For 18 films that contain aluminium, the table gives the surface energy, band gap and density of states near the Fermi level as calculated with PBEsol in Quantum ESPRESSO 7.5.

```
crystal,crystal structure,film,surface energy (J/m²),band gap (eV),DOS within 0.2 eV of the Fermi level (states/eV per atom)
AlCo(110),CsCl type,6.0 Å,2.466,0.00,0.8
MgAl4(001),C2/m,18.7 Å,1.173,0.00,0.4
TiAl2Co(11-20),R3m,8.5 Å,1.439,0.00,0.8
Zr2ZnAl2Ni(010),C2/m,7.6 Å,1.938,0.00,0.9
ZnAl2Ga2Pt(010),R3m,4.2 Å,1.128,0.00,0.4
Zr3Al(111),Cu3Au type,7.5 Å,1.919,0.00,1.8
LiAl2Rh(110),Heusler,10.6 Å,1.515,0.00,0.4
TiAl2Ni3(11-20),P-3m1,4.1 Å,1.943,0.00,0.7
AlMoB(001),Cmcm,9.3 Å,3.071,0.00,0.4
Al4NiRu(11-20),R-3m,8.1 Å,1.579,0.00,0.5
Al2Ni(100),Immm,7.8 Å,1.639,0.00,0.3
Cr2AlB2(100),Cmmm,5.8 Å,3.652,0.00,0.5
Al2Cu(100),C2/m,4.0 Å,1.340,0.00,0.4
V2Al5(100),P4/mbm,13.4 Å,2.147,0.00,0.9
MgAlB4(100),Immm,9.1 Å,2.740,0.00,0.2
AlCu4(10-11),R-3m,6.8 Å,1.469,0.00,0.3
Sr2AlPd2(100),Fdd2,10.2 Å,0.963,0.00,0.7
Al2RuN3(010),Pmmn,8.3 Å,1.408,0.00,0.5
```

Across these crystals, the density of states near the Fermi level gives no clear indication of the surface energy. The mean surface energy is 3.154 J/m² for the 3 crystals that contain boron and 1.604 J/m² for all others.